Crystals of space group P-6m2, calculated mean nearest-neighbour distance, density and formation energy

This table holds calculated mean nearest-neighbour distance, density and formation energy for 7 crystals of space group P-6m2. The method is PET-OMAD-S, and the program is UPET 0.3.1.

```
crystal	mean nearest-neighbour distance (Å)	density (g/cm³)	formation energy (eV/atom)
Nb2MoN3	2.19	8.62	-1.076
Nb2SiC	2.35	6.91	-0.406
Zn3TlAs2P	2.49	6.55	-0.016
Y2AuP3	2.70	6.27	-0.831
Ba2Hf2P3Cl3	2.72	5.83	-1.406
LuMg6Hf	3.13	4.66	0.081
LuMg6Sc	3.16	3.31	-0.012
```

The density is highest for Nb2MoN3, at 8.62 g/cm³, and lowest for LuMg6Sc, at 3.31 g/cm³. Ranking by mean nearest-neighbour distance gives exactly the opposite sequence to ranking by density.